I calculated the band gap and maximum zone-centre phonon frequency without LO shift of 19 crystals that contain oxygen with PBEsol, running the unnamed code, and set out the values in the table below.

| crystal | band gap (eV) | max. phonon at Γ, no LO shift (cm⁻¹) |
|---|---|---|
| NbTlO3 (Pbcm) | 2.984 | 893 |
| SiO2 (Pna2_1) | 5.689 | 1175 |
| ZnGeO2 (P3m1) | 0.190 | 540 |
| Ba3HfTi2O9 (Cmm2) | 2.239 | 756 |
| ZnFeO2 (P4/mmm) | 0.000 | 369 |
| Ti3PbO8 (Cmmm) | 0.979 | 757 |
| Ba2TaBiO6 (Pmm2) | 1.884 | 773 |
| AlInAu2O4 (R-3m) | 0.000 | 692 |
| WGeO5 (I4mm) | 1.906 | 1048 |
| HfTiPb2O6 (Pmm2) | 2.318 | 721 |
| WMoO6 (P4cc) | 0.810 | 1034 |
| MoSeO (P2_13) | 0.000 | 463 |
| La2Ti2O7 (Cmc2_1) | 2.809 | 799 |
| Zr4C3O (R-3m) | 0.000 | 632 |
| BaSrTa2O6 (P4/mmm) | 0.000 | 667 |
| CaZrTiPbO6 (Pmm2) | 2.288 | 790 |
| NbSbO4 (Pna2_1) | 2.621 | 881 |
| CaGaO (P4/nmm) | 0.000 | 384 |
| MgO (R-3m) | 4.008 | 684 |

A larger band gap goes, in most cases, with a higher maximum zone-centre phonon frequency without LO shift. I note an exception in MgO and WMoO6. Although MgO has a larger band gap (4.008 eV) than WMoO6 (0.810 eV), its maximum zone-centre phonon frequency without LO shift of 684 cm⁻¹ is lower than the 1034 cm⁻¹ found for WMoO6. The band gaps reported here come from PBEsol, which usually underestimates them compared with measurement.